The following values are calculated, not measured: mean nearest-neighbour distance, work function and surface energy for 13 films with (0001) faces, obtained with r2SCAN in GPAW 26.7.0.

```
crystal      crystal structure    film  mean nearest-neighbour distance (Å)  work function (eV)  surface energy (J/m²)
NbSi2(0001)             P6_222   6.6 Å                                 2.59                 4.1                  2.375
Cu3Sn(0001)           P6_3/mmc   4.3 Å                                 2.59                 4.4                  1.029
Ag(0001)                   hcp   9.5 Å                                 2.89                 4.5                  0.929
GaAs(0001)                R-3m  20.0 Å                                 2.47                 4.4                  1.401
WMo2(0001)           CdI2 type   8.2 Å                                 2.58                 4.1                  3.340
Hf(0001)                   hcp  12.5 Å                                 3.04                 4.5                  1.951
Te(0001)                P3_121   9.9 Å                                 2.76                 4.7                  0.377
B(0001)                   R-3m  12.5 Å                                 1.72                 4.8                  3.741
Al(0001)              P6_3/mmc  16.2 Å                                 2.82                 4.1                  0.954
Zr(0001)                P6/mmm   5.2 Å                                 2.89                 3.7                  2.256
Ge(0001)                   hcp   7.5 Å                                 2.92                 4.4                  0.516
Li(0001)                   hcp  20.0 Å                                 3.03                 3.2                  0.496
CrSi2(0001)             P6_422   8.4 Å                                 2.39                 4.2                  1.982
```

The work function does not follow the mean nearest-neighbour distance in any recognisable pattern here. Li(0001) shows the smallest work function (3.2 eV), and B(0001) the largest (4.8 eV). Hf(0001) and Li(0001) have nearly the same mean nearest-neighbour distance (3.04 Å and 3.03 Å), but clearly different work functions (4.5 eV and 3.2 eV).